For each of 8 films with (110) faces, the table gives the surface energy and maximum atomic spin moment as calculated with PBEsol in Quantum ESPRESSO.

```
crystal        crystal structure   film  surface energy (J/m²)  max. spin moment of an atom (μB)
Fe3Pd(110)                 Fm-3m  8.3 Å                  2.156                             2.948
NbZn2Fe(110)              P4/mmm  7.7 Å                  1.946                             2.552
Co(110)                      fcc  7.3 Å                  2.899                             1.878
CoCu3(110)                P4/mmm  3.5 Å                  1.989                             1.837
VNiP(110)           half-Heusler  5.7 Å                  1.591                             1.232
CoNiB(110)                  Fmmm  3.6 Å                  2.848                             1.232
ScTaFeRu(110)               P4mm  6.6 Å                  2.541                             1.179
NiCu(110)                   C2/m  4.7 Å                  2.502                             0.521
```

The highest surface energy belongs to Co(110) and the lowest surface energy to VNiP(110). No clear link between the maximum atomic spin moment and the surface energy appears in these data. Of the entries, 3 contain cobalt. Their mean surface energy is 2.579 J/m², compared with 2.147 J/m² for the others.